### Table of mean nearest-neighbour distance and density of states near the Fermi level for films with (11-20) faces

Here are 16 films with (11-20) faces. For each one we give the mean nearest-neighbour distance and density of states near the Fermi level, calculated with r2SCAN in VASP.

| crystal | crystal structure | film | mean nearest-neighbour distance (Å) | DOS within 0.2 eV of the Fermi level (states/eV per atom) |
|---|---|---|---|---|
| TaSiC2(11-20) | R3m | 4.8 Å | 1.8879 | 0.2 |
| MoB2(11-20) | P6/mmm | 7.5 Å | 1.9400 | 0.6 |
| BaAgF6(11-20) | R-3m | 11.3 Å | 2.0779 | 0.4 |
| TiMoC2(11-20) | R-3m | 4.5 Å | 2.0937 | 0.4 |
| WN(11-20) | WC type | 7.1 Å | 2.1353 | 0.5 |
| HfBe2(11-20) | P6/mmm | 11.3 Å | 2.3267 | 0.8 |
| Ag2F(11-20) | CdI2 type | 4.4 Å | 2.4096 | 0.2 |
| NiRu(11-20) | R-3m | 6.5 Å | 2.4640 | 1.6 |
| CaSi2(11-20) | R-3m | 5.7 Å | 2.4955 | 0.4 |
| TiSe(11-20) | – | 8 Å, Se at the surface | 2.4981 | 0.8 |
| InNi3Bi(11-20) | P-6m2 | 6.4 Å | 2.5238 | 0.8 |
| NiCuSb2(11-20) | P-3m1 | 6.1 Å | 2.5415 | 0.5 |
| AgRu(11-20) | R-3m | 9.5 Å | 2.6220 | 1.4 |
| ZrTi2(11-20) | P-6m2 | 4.7 Å | 2.7572 | 1.3 |
| ThAl2(11-20) | P6/mmm | 6.6 Å | 2.7960 | 0.9 |
| Lu(11-20) | hcp | 8.6 Å | 3.3323 | 1.8 |

In most cases a larger mean nearest-neighbour distance goes with a higher density of states near the Fermi level. Ag2F(11-20) and MoB2(11-20) break the pattern. Ag2F(11-20) has the larger mean nearest-neighbour distance, at 2.4096 Å against 1.9400 Å. Its density of states near the Fermi level, 0.2 states/eV per atom, is lower than the 0.6 states/eV per atom of MoB2(11-20).

The mean nearest-neighbour distance spans a range from 1.8879 Å for TaSiC2(11-20) to 3.3323 Å for Lu(11-20). The mean nearest-neighbour distance of NiRu(11-20) is 2.4640 Å, that of TiSe(11-20) is 2.4981 Å. These are close. Yet the density of states near the Fermi level is 1.6 states/eV per atom for NiRu(11-20) and 0.8 states/eV per atom for TiSe(11-20).